We calculated the mean nearest-neighbour distance, density and effective hole mass of 6 crystals that contain tantalum with PBEsol, using GPAW 26.7.0, and collected the results in the table below. The mean atomic mass comes straight from the formula, not from the calculations.

```
crystal    structure  mean nearest-neighbour distance (Å)  mean atomic mass (u)  density (g/cm³)  hole mass (mₑ)
TaNb2VO10         Cm                                1.851                    41             5.20           2.884
Ta3SbO10        P4mm                                1.902                    59             5.24           1.530
LuTaO4         I-4m2                                2.006                    70             8.19           2.531
MgHfTa2O8         P2                                1.957                    58             8.29           2.206
Ta2ZnO6     P4_2/mnm                                1.994                    58             8.42           1.866
TaInC2        P6_3mc                                2.052                    80             8.84           1.077
```

Where the density is higher, the effective hole mass is usually smaller. The tendency does not hold for MgHfTa2O8 and Ta3SbO10. With 8.29 g/cm³, MgHfTa2O8 has a higher density than Ta3SbO10 (5.24 g/cm³), while its effective hole mass, 2.206 mₑ, is larger than that of Ta3SbO10 (1.530 mₑ).